**Computed change in volume per atom and distance to the site's neighbours for gallium-doped crystals that contain tin**

All values below are calculated results, not measurements: change in volume per atom and distance to the site's neighbours of 7 gallium-doped crystals that contain tin, obtained with r2SCAN+SOC using the unnamed code.

```
crystal     crystal structure                      defect  change in volume (%)  mean distance to neighbours (Å)
Mo3Sn                   Pm-3n  Ga-doped, cell of 32 atoms                −1.083                           2.7806
CuSn                NiAs type  Ga-doped, cell of 32 atoms                −1.236                           2.6215
SiGe4Sn                  P3m1  Ga-doped, cell of 24 atoms                 0.069                           2.4573
Cu2ZnSnSe4              I-42m  Ga-doped, cell of 40 atoms                 2.003                           2.4469
CdSnP2                  I-42d  Ga-doped, cell of 32 atoms                −0.703                           2.4010
Cu2ZnSnS4                 I-4  Ga-doped, cell of 40 atoms                 2.273                           2.3114
Zn2GeSnN4                  Pc  Ga-doped, cell of 32 atoms                 0.221                           1.9353
```

Crystals with a larger distance to the site's neighbours tend to have a smaller change in volume per atom, though not without exceptions. Ga-doped Mo3Sn goes against this: its distance to the site's neighbours is larger than that of Ga-doped CuSn (2.7806 Å against 2.6215 Å), yet its change in volume per atom is larger (−1.083 % against −1.236 %).

Ga-doped SiGe4Sn and Ga-doped Cu2ZnSnSe4 have nearly the same distance to the site's neighbours (2.4573 Å and 2.4469 Å) but clearly different change in volume per atom (0.069 % and 2.003 %). The change in volume per atom of Ga-doped Cu2ZnSnS4 is the largest in the set (2.273 %), and that of Ga-doped CuSn is the smallest (−1.236 %).